# Calculated change in volume per atom, maximum gap near the Fermi level and distance to the site's neighbours of point defects in crystals that contain yttrium

The table lists the change in volume per atom, maximum gap near the Fermi level and distance to the site's neighbours of 13 point defects in crystals that contain yttrium, calculated with PBEsol in VASP 6.6.1.

```
crystal    crystal structure                      defect  change in volume (%)  max. gap near the Fermi level (eV)  mean distance to neighbours (Å)
Y2TaNbO8                  C2  Sc-doped, cell of 24 atoms                  -2.6                                3.50                           2.2602
YScIn2N4                 R3m  Zr-doped, cell of 32 atoms                  -1.2                                0.85                           2.2731
Y3Sc3InN7                R3m  Ga-doped, cell of 42 atoms                  -0.5                                0.44                           2.2910
YSc2N3                  Pmmm  Pb-doped, cell of 24 atoms                  -0.3                                0.34                           2.3408
La2YAlO6                 R-3  Ca-doped, cell of 40 atoms                   0.1                                4.35                           2.2513
Y2ScIn3N6                 C2                     5.56% C                   0.5                                1.09                           2.3702
LaYO3                   P3m1                    16.7% Ca                   0.6                                4.10                           2.2923
YScInN3                 P3m1  Sr-doped, cell of 24 atoms                   1.8                                1.15                           2.4829
Y2TeO2                I4/mmm                      10% Pb                   2.7                                1.23                           2.4148
YScAl2N4                R-3m   S-doped, cell of 32 atoms                   3.1                                0.37                           2.4110
YScAl4N6                  Cm  Ge-doped, cell of 36 atoms                   4.0                                1.08                           2.3899
YSc5GaN7                  Cm                     14.3% S                   6.7                                0.36                           2.4887
LaYNb2O8                  C2                     12.5% P                  12.2                                0.83                           2.5056
```

Crystals with a larger change in volume per atom tend to have a larger distance to the site's neighbours. The tendency does not hold for Ge-doped YScAl4N6 and Sr-doped YScInN3. Although Ge-doped YScAl4N6 has a larger change in volume per atom, 4.0 % against 1.8 %, its distance to the site's neighbours of 2.3899 Å is smaller than the 2.4829 Å of Sr-doped YScInN3. The values of change in volume per atom span from 12.2 % for LaYNb2O8 with 12.5% P down to -2.6 % for Sc-doped Y2TaNbO8.